For 14 films with (110) faces, the table gives the electron affinity and minimum direct gap as calculated with LDA. The calculations were run in PySCF 2.15.1. Before these calculations, the structures had been relaxed with a different method, PBE.

```json
[
  {"crystal": "CaSe(110)", "crystal structure": "rock salt", "film": "10.5 Å", "electron affinity (eV)": 2.931, "minimum direct gap (eV)": 1.50},
  {"crystal": "CdTe(110)", "crystal structure": "zinc blende", "film": "7.0 Å", "electron affinity (eV)": 3.990, "minimum direct gap (eV)": 1.48},
  {"crystal": "GaAs(110)", "crystal structure": "–", "film": "10 Å, As at the surface", "electron affinity (eV)": 4.230, "minimum direct gap (eV)": 0.81},
  {"crystal": "AlInSbAs(110)", "crystal structure": "P222_1", "film": "13.1 Å", "electron affinity (eV)": 4.297, "minimum direct gap (eV)": 0.79},
  {"crystal": "AlSb(110)", "crystal structure": "zinc blende", "film": "13.2 Å", "electron affinity (eV)": 4.308, "minimum direct gap (eV)": 1.27},
  {"crystal": "Ga5Sb2As3(110)", "crystal structure": "–", "film": "10 Å, Sb at the surface", "electron affinity (eV)": 4.352, "minimum direct gap (eV)": 0.50},
  {"crystal": "Ga5As3P2(110)", "crystal structure": "–", "film": "10 Å, P at the surface", "electron affinity (eV)": 4.448, "minimum direct gap (eV)": 0.81},
  {"crystal": "InP(110)", "crystal structure": "zinc blende", "film": "10.5 Å", "electron affinity (eV)": 4.548, "minimum direct gap (eV)": 0.90},
  {"crystal": "InAs(110)", "crystal structure": "zinc blende", "film": "13.1 Å", "electron affinity (eV)": 4.555, "minimum direct gap (eV)": 0.40},
  {"crystal": "AlP(110)", "crystal structure": "zinc blende", "film": "7.8 Å", "electron affinity (eV)": 4.711, "minimum direct gap (eV)": 1.75},
  {"crystal": "BSb(110)", "crystal structure": "–", "film": "8 Å, Sb at the surface", "electron affinity (eV)": 4.732, "minimum direct gap (eV)": 1.03},
  {"crystal": "BAs(110)", "crystal structure": "zinc blende", "film": "15.3 Å", "electron affinity (eV)": 4.897, "minimum direct gap (eV)": 1.42},
  {"crystal": "BP(110)", "crystal structure": "zinc blende", "film": "9.6 Å", "electron affinity (eV)": 5.306, "minimum direct gap (eV)": 1.44},
  {"crystal": "SnSeS(110)", "crystal structure": "Imma", "film": "8.1 Å", "electron affinity (eV)": 5.476, "minimum direct gap (eV)": 0.50}
]
```

The minimum direct gap ranges from 0.40 eV for InAs(110) to 1.75 eV for AlP(110). Knowing the electron affinity of a crystal in this set says little about its minimum direct gap. Taken together, the 6 crystals in the table that contain arsenic have a mean minimum direct gap of 0.79 eV. For the other crystals, the mean is 1.23 eV. The crystals AlP(110) and BSb(110) have nearly the same electron affinity, 4.711 eV and 4.732 eV, but clearly different values of the minimum direct gap, 1.75 eV and 1.03 eV.